Bulk modulus, Young's modulus and formation energy for a set of crystals that contain sulfur

PBE calculations performed in VASP 6.6.1 provide the bulk modulus, Young's modulus and formation energy of the 6 crystals that contain sulfur collected here.

| crystal | structure | bulk modulus (GPa) | Young's modulus (GPa) | formation energy (eV/atom) |
|---|---|---|---|---|
| Zn4SO3 | P-43m | 108.09 | 102 | -1.1996 |
| Cd3TeSeS | Cm | 43.78 | 40 | -0.5549 |
| NaInS | P4/mmm | 22.17 | 33 | -0.4843 |
| ZnHgTeS | P-4m2 | 46.47 | 38 | -0.3278 |
| Hg3TeSeS | P3m1 | 40.32 | 35 | -0.1380 |
| Sb2Te2S | C2/m | 14.33 | 24 | -0.1270 |

Sb2Te2S and Zn4SO3 mark the two ends of the formation energy range, at -0.1270 eV/atom and -1.1996 eV/atom respectively. A higher Young's modulus is, for most entries, accompanied by a lower formation energy. One exception concerns ZnHgTeS and NaInS. The Young's modulus is higher for ZnHgTeS (38 GPa) than for NaInS (33 GPa), whereas the formation energy is higher for ZnHgTeS (-0.3278 eV/atom) than for NaInS (-0.4843 eV/atom).